## Calculated band gaps of crystals of four elements

Calculations with LDA in VASP 6.6.1 provided the band gaps of 15 crystals of four elements, which are presented in the following table. All structures were first relaxed using r2SCAN+D3(BJ), and the present calculations were performed on these relaxed structures. The mean atomic mass is determined by the formula of each crystal and is therefore independent of the calculations.

```json
[
  {"crystal": "ZrHfTa2Se8 (P2/m)", "mean atomic mass (u)": 105.28, "band gap (eV)": 0.0},
  {"crystal": "YAl2B3N6 (P-6m2)", "mean atomic mass (u)": 21.61, "band gap (eV)": 0.0},
  {"crystal": "CaCuSn2O4 (P4mm)", "mean atomic mass (u)": 50.63, "band gap (eV)": 0.0},
  {"crystal": "NbMoSeS3 (P3m1)", "mean atomic mass (u)": 60.67, "band gap (eV)": 0.0},
  {"crystal": "GaTlSeS (P-6m2)", "mean atomic mass (u)": 96.28, "band gap (eV)": 0.0},
  {"crystal": "Ga6In2Te3Se5 (P3m1)", "mean atomic mass (u)": 89.10, "band gap (eV)": 0.3},
  {"crystal": "GaIn3Se3S (P3m1)", "mean atomic mass (u)": 85.39, "band gap (eV)": 0.3},
  {"crystal": "In3TeSeS (Cm)", "mean atomic mass (u)": 97.18, "band gap (eV)": 0.4},
  {"crystal": "NbReMoS6 (Cm)", "mean atomic mass (u)": 63.05, "band gap (eV)": 0.5},
  {"crystal": "GaInSeS (P-6m2)", "mean atomic mass (u)": 73.89, "band gap (eV)": 0.6},
  {"crystal": "Bi4Te2Se3S (Pm)", "mean atomic mass (u)": 136.01, "band gap (eV)": 0.7},
  {"crystal": "WMo2Te3Se3 (Cm)", "mean atomic mass (u)": 110.61, "band gap (eV)": 0.7},
  {"crystal": "W2Mo2Se7S (Pm)", "mean atomic mass (u)": 95.37, "band gap (eV)": 0.8},
  {"crystal": "AlGa2BN4 (Pmm2)", "mean atomic mass (u)": 29.16, "band gap (eV)": 2.2},
  {"crystal": "H6C6Br3N (P2_1/m)", "mean atomic mass (u)": 20.74, "band gap (eV)": 3.4}
]
```

No clear relation between band gap and mean atomic mass is apparent in this table. Taking separately the 3 crystals that contain nitrogen, one finds a mean band gap of 1.9 eV for them and of 0.4 eV for the rest. As is usual for LDA, the calculated band gaps are expected to be smaller than measured ones.